**The formation energy and band gap of crystals that contain selenium**

For this report I calculated the formation energy and band gap of 14 crystals that contain selenium with r2SCAN+D3(BJ), using VASP, and the results are collected in the table. Unlike the other columns, the mean atomic mass comes from the formula and not from the calculations.

```
crystal,structure,formation energy (eV/atom),mean atomic mass (u),band gap (eV)
Bi4SeS3Cl4,Pm,-0.82,96.1,2.1
P2Se3,P2_1/c,-0.06,59.8,2.0
ScInSe3,P3m1,-1.14,79.3,1.4
ZrSn3Se3S5,P1,-0.77,70.4,0.8
ZrHfSe4,P2/m,-1.57,97.6,0.7
Bi4Sb4Te5SeS6,Pm,-0.32,111.6,0.7
HfSnSe2S2,P-3m1,-1.07,86.5,0.5
TiSnSe4,P-3m1,-0.84,80.4,0.2
Pd4SeS7,P3m1,-0.31,60.8,0.0
Nb2W2Te2SeS5,Pm,-0.85,87.3,0.0
Sn4Te3Se3S2,P3m1,-0.31,96.6,0.0
Nb2W2TeSe4S3,Cm,-0.85,91.1,0.0
YTaSe6,Pm,-1.00,93.0,0.0
NbPtTe2Se2,Pm,-0.48,116.9,0.0
```

The formation energy and the mean atomic mass do not seem to be related in any clear way here.